**Computed values of density and lattice parameter a for crystals of space group P4/mmm that contain bromine**

This table records the density and lattice parameter a calculated for 6 crystals of space group P4/mmm that contain bromine. SIESTA was used with optB88-vdW throughout. The column of mean atomic mass was derived from the formulas alone.

| crystal | mean atomic mass (u) | density (g/cm³) | a (Å) |
|---|---|---|---|
| Cs2InCuBr6 | 92 | 4.78 | 5.45 |
| Cs2InAuBr6 | 106 | 5.18 | 5.51 |
| Cs2InAgBr6 | 97 | 4.75 | 5.52 |
| NaYAsBr | 67 | 4.38 | 4.09 |
| In4BrCl3 | 81 | 4.72 | 3.85 |
| Cs2InHgBr6 | 106 | 5.01 | 5.61 |

The mean atomic mass tended to follow the lattice parameter a. Crystals whose lattice parameter a was larger generally showed a higher mean atomic mass. Cs2InAgBr6 and Cs2InAuBr6 went against this. With a lattice parameter a of 5.52 Å, Cs2InAgBr6 exceeded Cs2InAuBr6, at 5.51 Å, yet the mean atomic mass of Cs2InAgBr6 was 97 u and thus lower than the 106 u of Cs2InAuBr6.

The lattice parameter a showed no steady trend down the group in the series Cs2InCuBr6 5.45 Å, Cs2InAgBr6 5.52 Å, Cs2InAuBr6 5.51 Å. The lattice parameter a ranged from 3.85 Å for In4BrCl3 to 5.61 Å for Cs2InHgBr6.